I ran MACE-MPA-0+D3(BJ) calculations in MACE for 9 crystals of space group Cc and collected their volume per atom, Debye temperature and bulk modulus in the table below.

| crystal | volume per atom (Å³) | elastic Debye temperature (K) | bulk modulus (GPa) |
|---|---|---|---|
| NbCuO3 | 11.36 | 386.1 | 165 |
| ZrSiN2O | 15.35 | 439.3 | 119 |
| HfSiN2O | 14.89 | 406.0 | 88 |
| In3SbP2 | 28.29 | 230.6 | 61 |
| TiGeN2O | 15.14 | 390.4 | 38 |
| MgZnSiGeO6 | 11.21 | 475.9 | 69 |
| ZnSnAsP | 23.85 | 281.2 | 75 |
| BaBrClO6 | 17.88 | 231.1 | 18 |
| GaP3O9 | 12.18 | 559.0 | 64 |

I see a tendency for the volume per atom to run against the Debye temperature: where the Debye temperature is higher, the volume per atom is mostly smaller. Not every crystal fits. Compared with NbCuO3, ZrSiN2O has a higher Debye temperature (439.3 K versus 386.1 K) but a larger volume per atom (15.35 Å³ versus 11.36 Å³). A close match in Debye temperature does not mean a close match in volume per atom. In3SbP2 (230.6 K) and BaBrClO6 (231.1 K) show this, with volumes per atom of 28.29 Å³ and 17.88 Å³.